## Maximum shift of a host atom and outward shift of the neighbours of point defects in crystals that contain sulfur

This covers 7 point defects in crystals that contain sulfur. For each one the table gives maximum shift of a host atom and outward shift of the neighbours, calculated with vdW-DF-C09 in SIESTA 5.4.2.

```
crystal	crystal structure	defect	max. shift of a host atom (Å)	mean outward shift of neighbours (Å)
MoS2	P6_3/mmc	S vacancy, cell of 23 atoms	0.041	-0.03
ZrTiS4	P-3m1	Ti vacancy, cell of 23 atoms	0.095	-0.01
Sb2S3	R-3m	S vacancy (3-fold site), cell of 34 atoms	0.141	-0.13
Pb4Se3S	P4/mmm	S vacancy, cell of 31 atoms	0.187	-0.06
TiCrS4	Cmmm	Ti vacancy, cell of 23 atoms	0.232	-0.02
WMo3Se2S6	Cm	Mo vacancy (site 1 of 3), cell of 23 atoms	0.472	-0.01
Sr2Pb2SO3	Fmm2	S vacancy, cell of 31 atoms	0.574	-0.18
```

There is no clear trend between outward shift of the neighbours and maximum shift of a host atom in these crystals.